Maximum zone-centre phonon frequency without LO shift, minimum optical phonon frequency and formation energy of crystals that contain titanium

With VASP, the maximum zone-centre phonon frequency without LO shift, minimum optical phonon frequency and formation energy were computed at the LDA level for 13 crystals that contain titanium, which are collected in the following table.

| crystal | structure | max. phonon at Γ, no LO shift (cm⁻¹) | min. optical phonon at Γ (cm⁻¹) | formation energy (eV/atom) |
|---|---|---|---|---|
| TiAlCu | half-Heusler | 321.28 | 271.82 | -0.204 |
| TiSi2 | fluorite | 313.48 | 201.12 | 0.080 |
| TiO2 | Pbcn | 823.08 | 159.14 | -3.461 |
| TiSi3C4 | P3m1 | 863.97 | 122.08 | -0.158 |
| TiAl4Cu | I4/mmm | 418.82 | 23.50 | -0.028 |
| ZrHf2TiS8 | P-42m | 390.99 | -33.91 | -1.430 |
| Ti3NiSi8 | Pm-3m | 436.24 | -71.78 | -0.191 |
| TiSnPb2O6 | P4mm | 746.89 | -77.43 | -2.213 |
| TiCo2Bi | Heusler | 191.85 | -91.48 | -0.039 |
| BaCaTi2O6 | Fm-3m | 828.44 | -145.40 | -3.505 |
| TiSnPb2O6 | P4/mmm | 797.67 | -182.27 | -2.186 |
| Ti2Fe4SnC | P4/mmm | 371.75 | -283.42 | 0.042 |
| Ba2TiPbO6 | P4/mmm | 755.37 | -294.25 | -2.749 |

The highest formation energy in the table is found for TiSi2 (0.080 eV/atom), the lowest for BaCaTi2O6 (-3.505 eV/atom). The formation energy and the maximum zone-centre phonon frequency without LO shift largely run in opposite directions: the higher the maximum zone-centre phonon frequency without LO shift, the lower the formation energy in most cases. One deviation is found for TiSi3C4 and TiSnPb2O6 (P4mm). The maximum zone-centre phonon frequency without LO shift is 863.97 cm⁻¹ for TiSi3C4 and 746.89 cm⁻¹ for TiSnPb2O6 (P4mm), while the formation energy is -0.158 eV/atom and -2.213 eV/atom, so the formation energy of TiSi3C4 is higher despite its higher maximum zone-centre phonon frequency without LO shift. Of the crystals listed, 5 contain oxygen. Their mean formation energy is -2.823 eV/atom, against -0.241 eV/atom for the remaining entries. Negative frequencies in the table above stand for imaginary phonon frequencies, and their presence means that the structure is not stable in the form considered.